Elastic constant C12, maximum zone-centre phonon frequency without LO shift and shear modulus of crystals that contain strontium

Here we turn to 16 crystals that contain strontium. Their elastic constant C12, maximum zone-centre phonon frequency without LO shift and shear modulus, as calculated with PET-MAD-S 1.6 in UPET 0.3.1, are listed in the table that follows.

| crystal | structure | C12 (GPa) | max. phonon at Γ, no LO shift (cm⁻¹) | shear modulus (GPa) |
|---|---|---|---|---|
| BaSrI2F2 | R-3m | 16.14 | 219.4 | 6 |
| SrLi4Se2Br2 | P4/mmm | 16.53 | 443.8 | 12 |
| Sr2AsBr | R-3m | 19.17 | 162.1 | 20 |
| BaSrLi2Br6 | P4/mmm | 21.09 | 341.0 | 19 |
| BaSrMg4Sb4 | P-3m1 | 21.57 | 259.6 | 26 |
| SrHgBr3 | R3c | 21.80 | 140.1 | 6 |
| Sr2AsH | P4/mmm | 27.35 | 821.5 | 28 |
| Sr6GeSN2 | P4/mmm | 28.71 | 456.0 | 28 |
| SrSn2 | P4_332 | 33.79 | 179.8 | 5 |
| Sr2InCdHg4 | R-3m | 34.27 | 125.1 | 8 |
| Sr2ClF3 | R3m | 34.69 | 335.6 | 20 |
| SrMgS2 | R-3m | 41.49 | 286.8 | 38 |
| SrAgSi3 | I4mm | 61.44 | 350.5 | 31 |
| SrCa2F6 | I4/mmm | 62.61 | 404.7 | 41 |
| SrHfMoO6 | F-43m | 72.73 | 935.7 | 75 |
| SrSnO3 | cubic perovskite | 79.60 | 699.4 | 102 |

The table suggests that the maximum zone-centre phonon frequency without LO shift generally follows the shear modulus: crystals whose shear modulus is higher mostly have a maximum zone-centre phonon frequency without LO shift that is higher too. SrMgS2 is one case that doesn't fit. Its shear modulus of 38 GPa is higher than the 12 GPa of SrLi4Se2Br2. Its maximum zone-centre phonon frequency without LO shift of 286.8 cm⁻¹ is lower than the 443.8 cm⁻¹ of SrLi4Se2Br2. The crystals SrCa2F6 and Sr2AsH also go against the tendency. With 41 GPa against 28 GPa, SrCa2F6 has the higher shear modulus of the two, but its maximum zone-centre phonon frequency without LO shift (404.7 cm⁻¹) is lower than the 821.5 cm⁻¹ of Sr2AsH. Of the crystals in the table, SrSnO3 has the highest shear modulus, 102 GPa, and SrSn2 the lowest, 5 GPa.